**Point defects in crystals that contain zirconium: maximum gap near the Fermi level and maximum atomic spin moment**

Each of the 10 point defects in crystals that contain zirconium in the table was calculated with LAK in VASP, and the columns give the maximum gap near the Fermi level and maximum atomic spin moment that came out. We did not relax the structures with the same method. They had been relaxed with r2SCAN before these calculations.

\begin{tabular}{lrrrr}
\hline
crystal & crystal structure & defect & max. gap near the Fermi level (eV) & max. spin moment of an atom (μB) \\
\hline
Zr3HfO8 & I-42m & 16.7\% Y & 4.67 & 0.1 \\
ZrGeO4 & I4\_1/a & In-doped, cell of 24 atoms & 4.60 & 0.1 \\
ZrHf2GeO8 & I-42m & F interstitial, cell of 25 atoms & 4.47 & 0.2 \\
Zr3Sn3N8 & R-3m & Zr vacancy (6-fold site), cell of 27 atoms & 2.15 & 0.4 \\
ZrHf2TiO8 & P-42m & Hf vacancy, cell of 23 atoms & 2.98 & 0.6 \\
Zr3GeO8 & I-42m & Ta-doped, cell of 24 atoms & 3.71 & 0.7 \\
ZrHf3O8 & P-4m2 & 8.33\% Ta & 3.92 & 0.7 \\
Zr2HfTiO8 & I-42m & Cl-doped, cell of 24 atoms & 3.28 & 0.9 \\
ZrSiO4 & I4\_1/a & Zr vacancy, cell of 23 atoms & 3.07 & 0.9 \\
ZrCrO3 & Pnma & 8.33\% N & 0.87 & 3.6 \\
\hline
\end{tabular}

If you compare two crystals from the table, the one with the larger maximum gap near the Fermi level usually has the smaller maximum atomic spin moment. The tendency does not hold for Cl-doped Zr2HfTiO8 and the Zr vacancy in Zr3Sn3N8. The maximum gap near the Fermi level of Cl-doped Zr2HfTiO8 is larger, 3.28 eV compared with 2.15 eV, but its maximum atomic spin moment, 0.9 μB, is larger than that of the Zr vacancy in Zr3Sn3N8, 0.4 μB. The largest maximum gap near the Fermi level belongs to Zr3HfO8 with 16.7% Y (4.67 eV), the smallest maximum gap near the Fermi level to ZrCrO3 with 8.33% N (0.87 eV). For the 3 crystals that contain germanium, the maximum gap near the Fermi level averages 4.26 eV, compared with 2.99 eV for all the others.